Listed below are 11 point defects in crystals that contain germanium together with their maximum atomic spin moment and gap between filled and empty levels. All values were obtained from SCAN calculations performed in VASP. The geometries used here were obtained from an earlier relaxation with r2SCAN.

```
crystal	crystal structure	defect	max. spin moment of an atom (μB)	gap between filled and empty levels (eV)
SiGeN2O	P2_1	25% As	0.392	1.198
ZnGeO3	R-3	Au-doped, cell of 40 atoms	0.553	0.000
YTaGe2O8	I-4m2	Ge vacancy (site 2 of 2), cell of 35 atoms	0.695	1.169
Si5GeN8	Cc	Si vacancy (site 3 of 5), cell of 27 atoms	0.434	0.000
GeSn3O8	Pmmm	Sn vacancy (site 1 of 3), cell of 23 atoms	0.579	0.000
Si3Ge3N8	P-6	C-doped, cell of 28 atoms	0.396	1.350
Cd2GeSn2O8	C2/m	V-doped, cell of 26 atoms	1.008	0.763
Zr2SiGeO8	I-4	Zr vacancy (site 2 of 2), cell of 23 atoms	0.651	0.278
CdGeO3	R-3	25% Sb	0.162	0.000
GeSnO4	Pc	Al-doped, cell of 24 atoms	0.459	0.651
LiGe2N3	Cmc2_1	C-doped, cell of 36 atoms	0.393	1.308
```

In this table, the gap between filled and empty levels and the maximum atomic spin moment show no clear relation. The maximum atomic spin moment ranges from 0.162 μB for CdGeO3 with 25% Sb to 1.008 μB for V-doped Cd2GeSn2O8. The 3 crystals that contain tin have a mean maximum atomic spin moment of 0.682 μB, compared with 0.460 μB for the others.